This data set holds 13 films with (110) faces with their minimum direct gap, ionisation energy and electron affinity, all calculated with HSE06@PBE using GPAW 26.7.0. Before these calculations, all structures were relaxed with LDA.

```
crystal       crystal structure                     film  minimum direct gap (eV)  ionisation energy (eV)  electron affinity (eV)
CsCl(110)             CsCl type                   11.2 Å                      5.7                    6.44                    0.73
SrF2(110)              fluorite                   10.0 Å                      7.5                    8.22                    0.74
CaF2(110)              fluorite                    9.4 Å                      7.6                    8.41                    0.78
CsKO(110)          half-Heusler                   11.7 Å                      2.3                    3.34                    1.02
RbBr(110)             CsCl type                   22.4 Å                      5.0                    6.05                    1.05
ZrO2(110)              I4_1/amd                    7.0 Å                      5.3                    7.06                    1.76
MgO(110)                      –   8 Å, Mg at the surface                      4.7                    6.78                    2.29
AlN(110)            zinc blende                    9.2 Å                      4.3                    6.58                    2.58
CdTe(110)           zinc blende                    6.8 Å                      2.3                    5.61                    3.39
In3AsP2(110)                  –  12 Å, As at the surface                      1.7                    5.29                    3.65
AlAgTe2(110)              I-42d                    8.8 Å                      2.2                    5.81                    3.71
CdF2(110)              fluorite                    9.4 Å                      5.3                    8.92                    3.77
AgGaS2(110)               I-42d                    7.9 Å                      2.9                    6.74                    3.88
```

Where the ionisation energy was higher, the minimum direct gap was mostly larger too. Not every pair followed it. MgO(110) had a higher ionisation energy than CsCl(110) (6.78 eV against 6.44 eV), but a minimum direct gap of 4.7 eV, which was smaller than the 5.7 eV of CsCl(110). CaF2(110) came out with the largest minimum direct gap (7.6 eV), while In3AsP2(110) had the smallest (1.7 eV). Of the crystals in the table, 3 contain fluorine. Their mean minimum direct gap was 6.8 eV, against 3.6 eV for the others.